# Crystals of space group C2/m: calculated formation energy and density of states near the Fermi level

We calculated the formation energy and density of states near the Fermi level of 15 crystals of space group C2/m with PBEsol in VASP. The table gives the values. No calculation was needed for the mean atomic mass, which followed from the formula.

```
crystal     mean atomic mass (u)  formation energy (eV/atom)  DOS within 0.2 eV of the Fermi level (states/eV per atom)
CaZrNi4Ge4                 65.66                       −0.59                                                      0.704
TaW2Si6                    79.68                       −0.47                                                      0.239
Sr2HfTaO6                  63.07                       −3.23                                                      0.212
In2Ni3Sb2                  92.75                       −0.21                                                      0.420
Na2CoNiO4                  28.45                       −1.30                                                      0.356
Ru3Sb4                    112.89                       −0.12                                                      0.574
Co5Rh                      66.26                        0.06                                                      1.293
TaNb3P4                    72.95                       −0.65                                                      0.706
CuAu3Sn4                  141.16                       −0.18                                                      0.324
Ge2Sn                      87.99                        0.03                                                      0.051
NbWGe4                     94.54                       −0.21                                                      0.289
TiNi4Mo                    63.10                       −0.27                                                      0.682
Al4Ga                      35.53                        0.01                                                      0.408
Al7Co                      30.98                       −0.08                                                      0.462
InAu2                     169.59                       −0.12                                                      0.268
```

Within this set, knowing the mean atomic mass of a crystal said little about its formation energy. With a mean atomic mass of 63.07 u for Sr2HfTaO6 and 63.10 u for TiNi4Mo, the two crystals were close in mean atomic mass, yet their formation energy came out clearly apart, at −3.23 eV/atom and −0.27 eV/atom.